The mean nearest-neighbour distance and surface energy of some films that contain nickel

The table lists the mean nearest-neighbour distance and surface energy of 12 films that contain nickel. All values were calculated with MEAM in LAMMPS.

\begin{tabular}{lrrrr}
\hline
crystal & crystal structure & film & mean nearest-neighbour distance (Å) & surface energy (J/m²) \\
\hline
NiPt3(001) & C2/c & 6.6 Å & 2.6521 & 1.66 \\
NiPd5(10-10) & P-3m1 & 4.8 Å & 2.5725 & 1.54 \\
Ni3Pd2(110) & I4/mmm & 5.7 Å & 2.4992 & 1.78 \\
AlNi(110) & CsCl type & 6.1 Å & 2.4893 & 1.65 \\
Ni2Cu3(10-11) & R-3m & 6.5 Å & 2.4699 & 1.58 \\
Ni3Cu4(100) & C2/m & 8.2 Å & 2.4653 & 1.47 \\
MnNi(110) & CsCl type & 10.3 Å & 2.4616 & 1.41 \\
Ni4Pd(10-11) & R-3m & 6.6 Å & 2.4614 & 1.79 \\
AlNi3(111) & Cu3Au type & 4.1 Å & 2.4539 & 1.65 \\
FeNi3(111) & Cu3Au type & 4.1 Å & 2.4519 & 1.92 \\
NiCu(11-20) & WC type & 8.6 Å & 2.4461 & 1.61 \\
Al2CoNi(110) & P4/mmm & 6.0 Å & 2.4210 & 1.49 \\
\hline
\end{tabular}

FeNi3(111) has the highest surface energy in the table, at 1.92 J/m². MnNi(110) has the lowest surface energy, at 1.41 J/m². For these crystals, the mean nearest-neighbour distance does not follow the surface energy in any clear way.